**Point defects in crystals that contain germanium, calculated distance to the site's neighbours, gap between filled and empty levels and change in volume per atom**

For 16 point defects in crystals that contain germanium, the distance to the site's neighbours, gap between filled and empty levels and change in volume per atom were calculated with r2SCAN+rVV10 in the unnamed code and are given in the table.

\begin{tabular}{lrrrrr}
\hline
crystal & crystal structure & defect & mean distance to neighbours (Å) & gap between filled and empty levels (eV) & change in volume (\%) \\
\hline
GeO2 & P4\_2/mnm & Pb-doped, cell of 24 atoms & 2.0831 & 1.79 & 6.0 \\
BaGeB2O6 & R-3 & P-doped, cell of 40 atoms & 1.8842 & 1.88 & 3.7 \\
GeAs2Te4 & R-3m & 12.5\% Bi & 3.0802 & 0.31 & 2.5 \\
Si5GeN8 & Pm & S-doped, cell of 42 atoms & 2.1461 & 0.00 & 2.5 \\
Mg2GeO4 & spinel & Cd-doped, cell of 56 atoms & 2.2205 & 3.57 & 1.6 \\
ZnCu2GeS4 & I-42m & Cd-doped, cell of 40 atoms & 2.5146 & 0.79 & 1.3 \\
Ge3I5Br & P3m1 & 16.7\% In & 3.0931 & 0.00 & 0.9 \\
Ge & P6\_3/mmc & Cl-doped, cell of 72 atoms & 2.7439 & 0.00 & 0.9 \\
Si4GeSn & P3m1 & Al-doped, cell of 24 atoms & 2.4432 & 0.00 & 0.8 \\
ZnGeAs2 & I-42d & Nb-doped, cell of 40 atoms & 2.4966 & 0.60 & 0.7 \\
PdGeS3 & C2/m & 16.7\% Pt & 2.3275 & 1.33 & 0.2 \\
Si6Ge3Sn & Imm2 & As-doped, cell of 30 atoms & 2.4528 & 0.00 & 0.1 \\
GeS & Pnma & 6.25\% Si & 2.5179 & 0.39 & -0.6 \\
Li2GeO3 & Cmc2\_1 & Si-doped, cell of 36 atoms & 1.6464 & 4.59 & -1.3 \\
GeBi2Te4 & R-3m & Zn-doped, cell of 28 atoms & 3.2982 & 0.00 & -1.8 \\
Ge2SnPbSe4 & Pm & 12.5\% Cl, +2.25\% biaxial strain in the (001) plane & 2.9135 & 0.00 & -2.0 \\
\hline
\end{tabular}

On the whole, as gap between filled and empty levels rises, distance to the site's neighbours falls, with some departures. Cd-doped ZnCu2GeS4 and S-doped Si5GeN8 do not fit. The gap between filled and empty levels is larger for Cd-doped ZnCu2GeS4 (0.79 eV against 0.00 eV), while the distance to the site's neighbours of Cd-doped ZnCu2GeS4 is larger (2.5146 Å against 2.1461 Å). Mean gap between filled and empty levels: 2.96 eV for the 4 crystals that contain oxygen, 0.29 eV for the rest.